Refractive index and effective electron mass of crystals that contain silicon

With r2SCAN in the unnamed code, the refractive index and effective electron mass were calculated for 9 crystals that contain silicon. The results are listed in the table. No calculation gives the mean atomic mass. It is read from the formula. These results do not establish that all of the crystals can be made. Some exist only on paper.

```
crystal      structure  long-wavelength refractive index  mean atomic mass (u)  electron mass (mₑ)
Li2SiF6           P321                              1.39                  17.3                0.66
Si2GeSn3N8          Cm                              2.52                  42.6                0.25
Si3GeSn2N8          Cc                              2.16                  36.2                0.38
HfSi3Ge2N8          Cc                              2.15                  37.1                0.42
Si3Ge3N8            Cc                              2.09                  29.6                0.37
Si6GeSn5N16         P1                              2.19                  37.8                0.35
Cd2SiSnP4          I-4                              3.18                  61.9                0.14
Si3Ge2SnN8          Cc                              2.12                  32.9                0.36
Si3Sn3N8            Cc                              2.22                  39.5                0.34
```

At the top of the range in refractive index stands Cd2SiSnP4, with 3.18. At the bottom stands Li2SiF6, with 1.39. On the whole, the refractive index is higher in crystals whose mean atomic mass is higher. The trend is not without exceptions. One exception is HfSi3Ge2N8 compared with Si3GeSn2N8: HfSi3Ge2N8 has the higher mean atomic mass of the two (37.1 u against 36.2 u), yet its refractive index is lower (2.15 against 2.16).